Unnamed-code calculations at the r2SCAN+rVV10 level gave the density of states near the Fermi level and defect formation energy of 8 point defects in crystals that contain silicon shown in the table.

```
crystal      crystal structure                                                defect  DOS within 0.4 eV of the Fermi level (states/eV per atom)  defect formation energy (eV)
Ti3Co3SiGe2                P-6  Ge vacancy (next to 3 Co and 6 Ti), cell of 26 atoms                                                       0.61                           3.2
Zr2V2SiGe                 P4mm                          Ge vacancy, cell of 23 atoms                                                       0.66                           4.5
YIr2Si2                 I4/mmm                      N interstitial, cell of 26 atoms                                                       0.25                          -0.5
Ti2MoSi6                  C222                          Mo vacancy, cell of 35 atoms                                                       0.33                           4.2
CaAl8Au4Si                P4mm     Au-on-Al antisite (site 1 of 4), cell of 28 atoms                                                       0.27                           0.0
Ti2CoNi2Si4               P3m1                   Ni-on-Co antisite, cell of 36 atoms                                                       0.26                          -0.3
NiPtSi2                 Pmc2_1                   Pt-on-Ni antisite, cell of 32 atoms                                                       0.25                          -0.3
BaSi2                CdI2 type                   Ba-on-Si antisite, cell of 54 atoms                                                       0.33                           4.4
```

Crystals with a higher density of states near the Fermi level mostly also have a higher defect formation energy. One exception is the Ge vacancy in Ti3Co3SiGe2. Its density of states near the Fermi level is higher than that of the Ba-on-Si antisite in BaSi2 (0.61 states/eV per atom against 0.33 states/eV per atom), but its defect formation energy, 3.2 eV, is lower than that of the Ba-on-Si antisite in BaSi2, 4.4 eV. With 4.5 eV, the Ge vacancy in Zr2V2SiGe has the highest defect formation energy in the table, while the N interstitial in YIr2Si2 has the lowest, -0.5 eV. The defects are neutral, and their energies are for atoms exchanged with the pure elements.